### Maximum atomic spin moment and gap between filled and empty levels of point defects in crystals that contain oxygen

The following table holds calculated maximum atomic spin moment and gap between filled and empty levels for 16 point defects in crystals that contain oxygen. We run all calculations with r2SCAN in GPAW 26.7.0.

| crystal | crystal structure | defect | max. spin moment of an atom (μB) | gap between filled and empty levels (eV) |
|---|---|---|---|---|
| ZrTiPb2O6 | Pmm2 | 8.33% F | 0.722 | 0.05 |
| TaAgO3 | R-3c | Ag vacancy, cell of 39 atoms | 0.102 | 0.00 |
| Ta2O5 | C2/c | O vacancy (site 2 of 3), cell of 27 atoms | 0.000 | 0.58 |
| WSnO5 | C2 | Bi-doped, cell of 28 atoms | 0.165 | 0.00 |
| Zr3HfO8 | Pmm2 | Y-doped, cell of 24 atoms | 0.097 | 0.00 |
| Ba2HfTiO6 | P4mm | H interstitial, cell of 31 atoms | 0.490 | 0.00 |
| Al2SiO5 | P-1 | Pb-doped, cell of 32 atoms | 0.276 | 0.00 |
| Al4Bi2O9 | Pbam | Bi vacancy, cell of 29 atoms | 0.397 | 0.00 |
| SiO2 | P3_121 | B-doped, cell of 27 atoms | 0.192 | 0.12 |
| B6O | R-3m | 25% N | 0.220 | 0.17 |
| Si2N2O | Cmc2_1 | B-doped, cell of 30 atoms | 0.149 | 0.20 |
| MgZn2Cd3O6 | P3m1 | Cd vacancy (site 3 of 3), cell of 35 atoms | 0.321 | 0.00 |
| La2O3 | P-3m1 | La vacancy, cell of 29 atoms | 0.261 | 0.00 |
| Sr2NiMoO6 | I4/m | 8.33% N | 1.639 | 0.00 |
| ZrHf3O8 | P-4m2 | 16.7% Ta | 0.713 | 0.35 |
| MnCO3 | R-3c | C vacancy, cell of 39 atoms | 4.464 | 0.00 |

Of all crystals in the table, the C vacancy in MnCO3 has the largest maximum atomic spin moment (4.464 μB) and the O vacancy in Ta2O5 the smallest (0.000 μB). In this table, gap between filled and empty levels and maximum atomic spin moment show no clear relation.